**Point defects in crystals that contain tantalum: change in volume per atom and distance to the site's neighbours**

The table gives calculated values for 12 point defects in crystals that contain tantalum. It shows the change in volume per atom and distance to the site's neighbours. We used PBE+D3(BJ) in the unnamed plane-wave code for all of them.

| crystal | crystal structure | defect | change in volume (%) | mean distance to neighbours (Å) |
|---|---|---|---|---|
| Ta2NiS5 | Cmcm | 25% La | 5.335 | 2.9747 |
| HfTaSe3S | Cm | 16.7% Sb | 1.052 | 2.8267 |
| TaSe2 | P6_3/mmc | Bi-doped, cell of 24 atoms | 4.005 | 2.8149 |
| TaNb3Se4S4 | P3m1 | In-doped, cell of 36 atoms | 1.729 | 2.7504 |
| TaSnSe4 | P-3m1 | Zr-doped, cell of 24 atoms | 1.416 | 2.6999 |
| TaMoSe4 | P-6m2 | Br-doped, cell of 24 atoms | 1.016 | 2.6737 |
| TaSeS | P3m1 | As-doped, cell of 36 atoms | -1.371 | 2.5993 |
| TaMoS4 | P-6m2 | 8.33% Sb | 0.900 | 2.5771 |
| TaS2 | P6_3/mmc | 25% Cl | 0.720 | 2.5247 |
| TiTaMo2S8 | Pmm2 | Cl-doped, cell of 48 atoms | 0.536 | 2.4890 |
| Ta2WMoS8 | Cm | P-doped, cell of 24 atoms | -0.553 | 2.4495 |
| TaMo3Se2S6 | Pm | N-doped, cell of 24 atoms | -0.333 | 2.0014 |

The distance to the site's neighbours is largest for Ta2NiS5 with 25% La, at 2.9747 Å. It is smallest for N-doped TaMo3Se2S6, at 2.0014 Å. There is a trend in the table. Crystals with a larger change in volume per atom tend to have a larger distance to the site's neighbours. Cl-doped TiTaMo2S8 does not fit the trend when compared with As-doped TaSeS. It has the larger change in volume per atom of the two (0.536 % and -1.371 %). However, its distance to the site's neighbours is smaller (2.4890 Å and 2.5993 Å). One more exception is In-doped TaNb3Se4S4 compared with HfTaSe3S with 16.7% Sb. Its change in volume per atom is larger, 1.729 % against 1.052 %. Its distance to the site's neighbours is smaller, 2.7504 Å against 2.8267 Å. The mean distance to the site's neighbours is 2.4381 Å for the 5 crystals that contain molybdenum. It is 2.7415 Å for the other crystals.